This table holds change in volume per atom, substitution energy and distance to the site's neighbours for 13 zinc-doped crystals. The calculations used PET-OMAD-S as implemented in UPET 0.3.1.

| crystal | crystal structure | defect | change in volume (%) | substitution energy (eV) | mean distance to neighbours (Å) |
|---|---|---|---|---|---|
| Nb4Al3 | P6/mmm | Zn-doped, cell of 28 atoms | -0.35 | 0.3 | 2.786 |
| AlGa4InSb6 | P3m1 | Zn-doped, cell of 36 atoms | -0.23 | 0.4 | 2.623 |
| AlGaAg2Te4 | I-4 | Zn-doped, cell of 32 atoms | -0.38 | 0.3 | 2.618 |
| AlNi | R-3m | Zn-doped, cell of 32 atoms | -0.34 | 0.5 | 2.590 |
| Hg2TeSe | R3m | Zn-doped, cell of 28 atoms | -1.70 | -0.7 | 2.575 |
| Li2GaIr | F-43m | Zn-doped, cell of 32 atoms | -0.01 | 0.9 | 2.567 |
| CaAl2Ge2 | P-3m1 | Zn-doped, cell of 30 atoms | -0.23 | 0.3 | 2.567 |
| SrAl2Si2 | P-3m1 | Zn-doped, cell of 30 atoms | -0.19 | 0.4 | 2.539 |
| Ga3AlAs4 | I222 | Zn-doped, +0.5% biaxial strain in the (100) plane, cell of 32 atoms | -0.17 | 0.8 | 2.436 |
| NiSi2 | Immm | Zn-doped, +2% biaxial strain in the (110) plane, cell of 24 atoms | -0.04 | -0.3 | 2.420 |
| Ga4AsP3 | P-4m2 | Zn-doped, cell of 32 atoms | -0.17 | 0.6 | 2.374 |
| AlGa2As2N | Imm2 | Zn-doped, cell of 30 atoms | -0.19 | 0.6 | 2.363 |
| GaAlN2 | P3m1 | Zn-doped, cell of 36 atoms | 0.42 | 1.8 | 2.003 |

- The distance to the site's neighbours is largest for Zn-doped Nb4Al3, with 2.786 Å, and smallest for Zn-doped GaAlN2, with 2.003 Å.
- In most cases, the crystal with the larger distance to the site's neighbours has the smaller change in volume per atom.
- Zn-doped Li2GaIr and Zn-doped AlGa2As2N break the trend. With 2.567 Å, the distance to the site's neighbours of Zn-doped Li2GaIr is larger than the 2.363 Å of Zn-doped AlGa2As2N. The change in volume per atom of Zn-doped Li2GaIr is larger, though: -0.01 % against -0.19 %.
- The distance to the site's neighbours of Zn-doped Hg2TeSe is 2.575 Å, close to the 2.567 Å of Zn-doped Li2GaIr. Yet the change in volume per atom is -1.70 % for Zn-doped Hg2TeSe and -0.01 % for Zn-doped Li2GaIr.